Here are 12 crystals that contain caesium together with their volume per atom and density. These values are calculated, not measured: the method is PBE, and the program is the unnamed code. One column is different: the mean atomic mass is simply taken from the formula of each crystal.

| crystal | structure | volume per atom (Å³) | density (g/cm³) | mean atomic mass (u) |
|---|---|---|---|---|
| CsAg | zinc blende | 79.56 | 2.5 | 120 |
| CsI | zinc blende | 83.51 | 2.6 | 130 |
| Cs2Zn | P6/mmm | 67.04 | 2.7 | 110 |
| Cs2Ti | P4/mmm | 59.18 | 2.9 | 105 |
| CsMn | CsCl type | 47.70 | 3.3 | 94 |
| CsH | rock salt | 33.28 | 3.3 | 67 |
| CsSe | rock salt | 49.59 | 3.5 | 106 |
| CsSe | NiAs type | 48.18 | 3.7 | 106 |
| Cs2RhC | P6/mmm | 31.16 | 5.1 | 95 |
| CsAs3 | Cu3Au type | 26.18 | 5.7 | 89 |
| CsPt | WC type | 28.55 | 9.5 | 164 |
| CsOs | CsCl type | 25.73 | 10.4 | 162 |

Reading down the volume per atom column, CsI has the largest value at 83.51 Å³, and CsOs has the smallest at 25.73 Å³. Here the two properties run against each other: where the density is higher, the volume per atom is usually smaller.

Compare CsSe (NiAs type) and CsH. CsSe (NiAs type) has the higher density, 3.7 g/cm³ against 3.3 g/cm³. But its volume per atom, 48.18 Å³, is larger than the 33.28 Å³ of CsH. With a mean atomic mass of 106 u against 67 u for CsH, the heavier atoms of CsSe (NiAs type) make it the denser crystal, even though each atom has more room.